# Computed lattice parameter c, shear modulus and bulk modulus of selected crystals of space group Pmc2_1 that contain arsenic

For 6 crystals of space group Pmc2_1 that contain arsenic, the table lists lattice parameter c, shear modulus and bulk modulus as calculated at the MACE-MPA-0 level in MACE 0.3.16.

| crystal | c (Å) | shear modulus (GPa) | bulk modulus (GPa) |
|---|---|---|---|
| AlNi2As | 5.3130 | 44 | 119.68 |
| GaNi2As | 5.2787 | 47 | 109.12 |
| CrRuAs2 | 5.7747 | 57 | 109.39 |
| Ru2AsP | 5.6488 | 56 | 164.07 |
| AlBAsN | 4.9897 | 37 | 94.19 |
| CrCoAs2 | 5.5636 | 68 | 113.13 |

The lattice parameter c ranges from 4.9897 Å for AlBAsN to 5.7747 Å for CrRuAs2. Where the lattice parameter c is larger, the shear modulus tends to be higher too. The tendency does not hold for AlNi2As and GaNi2As. Although AlNi2As has the larger lattice parameter c, 5.3130 Å compared with 5.2787 Å, its shear modulus of 44 GPa is lower than the 47 GPa of GaNi2As.